### Calculated work function and density of states near the Fermi level of films that contain cobalt

The following 10 films that contain cobalt were calculated with optB86b-vdW, using VASP. For each crystal the table shows the work function and density of states near the Fermi level. The crystal structures had been relaxed with PBE before these calculations.

```
crystal         crystal structure                     film  work function (eV)  DOS within 0.2 eV of the Fermi level (states/eV per atom)
CoPd(11-20)                  R-3m                    9.4 Å                 4.7                                                       1.29
CoGe(100)                    C2/m                   17.4 Å                 4.7                                                       0.70
Al6Co(001)                      –  13 Å, Al at the surface                 4.2                                                       0.44
CoNiSi2(001)                 P2_1                    4.5 Å                 4.9                                                       0.56
CoPtSiGe(100)                P2_1                    4.8 Å                 5.0                                                       0.87
HfCo2Si2(100)              I4/mmm                    3.7 Å                 4.8                                                       0.85
CoSi2(111)               fluorite                   15.5 Å                 5.2                                                       0.47
CaCo2Ge2(101)              I4/mmm                    3.7 Å                 4.8                                                       1.01
CoCu(11-20)               WC type                    6.2 Å                 4.7                                                       1.15
CoNiAs2(11-20)              P-3m1                    7.2 Å                 5.1                                                       0.62
```

Of all the crystals listed, CoPd(11-20) has the highest density of states near the Fermi level, at 1.29 states/eV per atom. The lowest value belongs to Al6Co(001), at 0.44 states/eV per atom. Sorting the table by work function does not bring the density of states near the Fermi level into any recognizable order.